# Mean nearest-neighbour distance, density and band gap of crystals that contain oxygen

Listed here are 8 crystals that contain oxygen with their mean nearest-neighbour distance, density and band gap, as calculated with PBE+D3(BJ) in CP2K. Mean atomic masses are taken from the formula of each crystal. They are not calculated results.

| crystal | structure | mean nearest-neighbour distance (Å) | mean atomic mass (u) | density (g/cm³) | band gap (eV) |
|---|---|---|---|---|---|
| CaO3 | Pmm2 | 1.98 | 22 | 3.33 | 0.000 |
| BaSrGe2O6 | P4/mmm | 2.11 | 47 | 6.42 | 0.000 |
| SnPbTeO2 | I4mm | 2.46 | 97 | 8.09 | 0.000 |
| CuO2 | Cmcm | 1.91 | 32 | 5.48 | 0.000 |
| GaInCdO4 | R3m | 2.06 | 52 | 6.48 | 0.595 |
| GeSnO4 | I-4m2 | 1.95 | 43 | 5.60 | 0.779 |
| SrAl2B2O7 | R32 | 1.56 | 23 | 2.69 | 4.755 |
| SiO2 | I4_1/amd | 1.76 | 20 | 3.82 | 5.904 |

A larger band gap mostly goes with a smaller mean nearest-neighbour distance in this table. The mean nearest-neighbour distance of GaInCdO4 is larger than that of CuO2 (2.06 Å against 1.91 Å), even though GaInCdO4 has the larger band gap (0.595 eV against 0.000 eV).

Band gaps calculated with PBE+D3(BJ) are usually smaller than measured ones.